# Calculated electron affinity, surface energy and minimum direct gap for films with (110) faces

All 12 films with (110) faces in the table were run with LDA in the unnamed plane-wave code, and the columns give electron affinity, surface energy and minimum direct gap.

<table>
<tr><th>crystal</th><th>crystal structure</th><th>film</th><th>electron affinity (eV)</th><th>surface energy (J/m²)</th><th>minimum direct gap (eV)</th></tr>
<tr><td>K3Sb(110)</td><td>Fm-3m</td><td>14.5 Å</td><td>2.6</td><td>0.336</td><td>0.5</td></tr>
<tr><td>PbTe(110)</td><td>rock salt</td><td>13.5 Å</td><td>4.3</td><td>0.426</td><td>0.7</td></tr>
<tr><td>InSb(110)</td><td>zinc blende</td><td>9.1 Å</td><td>4.1</td><td>0.511</td><td>0.8</td></tr>
<tr><td>GaSb(110)</td><td>zinc blende</td><td>4.3 Å</td><td>4.1</td><td>0.549</td><td>1.2</td></tr>
<tr><td>AlAgTe2(110)</td><td>I-42d</td><td>8.8 Å</td><td>4.2</td><td>0.416</td><td>1.4</td></tr>
<tr><td>SiS2(110)</td><td>I-42d</td><td>13.3 Å</td><td>4.6</td><td>0.823</td><td>2.3</td></tr>
<tr><td>TiO2(110)</td><td>rutile</td><td>6.4 Å</td><td>5.4</td><td>0.638</td><td>2.4</td></tr>
<tr><td>MgV2O6(110)</td><td>C2/m</td><td>9.6 Å</td><td>5.1</td><td>0.860</td><td>2.5</td></tr>
<tr><td>AlN(110)</td><td>zinc blende</td><td>13.8 Å</td><td>3.2</td><td>2.610</td><td>2.8</td></tr>
<tr><td>BN(110)</td><td>zinc blende</td><td>15.3 Å</td><td>4.5</td><td>3.476</td><td>2.9</td></tr>
<tr><td>Li2SiO3(110)</td><td>Cmc2_1</td><td>4.6 Å</td><td>2.7</td><td>1.798</td><td>4.3</td></tr>
<tr><td>CaF2(110)</td><td>fluorite</td><td>3.8 Å</td><td>1.4</td><td>0.713</td><td>6.2</td></tr>
</table>

Of all entries, BN(110) shows the highest surface energy, 3.476 J/m², and K3Sb(110) the lowest, 0.336 J/m². In general, a higher surface energy comes with a larger minimum direct gap in this table.

Compare AlN(110) with CaF2(110): AlN(110) has the higher surface energy, 2.610 J/m² against 0.713 J/m², while its minimum direct gap of 2.8 eV is smaller than the 6.2 eV of CaF2(110). Another case that goes against the trend is InSb(110) versus AlAgTe2(110). InSb(110) has the higher surface energy (0.511 J/m² against 0.416 J/m²), yet its minimum direct gap of 0.8 eV is smaller than the 1.4 eV of AlAgTe2(110).